## Computed net spin moments per atom of selected crystals that contain iron

The table lists the net spin moments per atom of 8 crystals that contain iron, calculated with AM05 in SIESTA 5.4.2. Before these calculations, each structure was relaxed with PBEsol. Mean atomic mass: from the formula, not computed.

```
crystal	structure	mean atomic mass (u)	net moment per atom (μB)
InFeO3	R32	43.7	0.0
GaFeO3	R32	34.7	0.0
FeCuPt2F12	P-1	46.1	0.3
Fe2PI	R-3m	67.4	0.5
InFeAgPd	F-43m	96.2	0.8
AlFe3Ni3Sb	Amm2	61.5	0.8
FeNi2Pd	P4/mmm	69.9	1.2
Fe2Ni5Pt	P4/mmm	75.0	1.2
```

- Of the listed crystals, 3 contain nickel. Their mean net spin moment per atom is 1.1 μB, against 0.3 μB for the remainder.
- A larger net spin moment per atom mostly goes with a higher mean atomic mass in this table.
- FeNi2Pd runs against this: its net spin moment per atom is larger than that of InFeAgPd (1.2 μB against 0.8 μB), yet its mean atomic mass is lower (69.9 u against 96.2 u).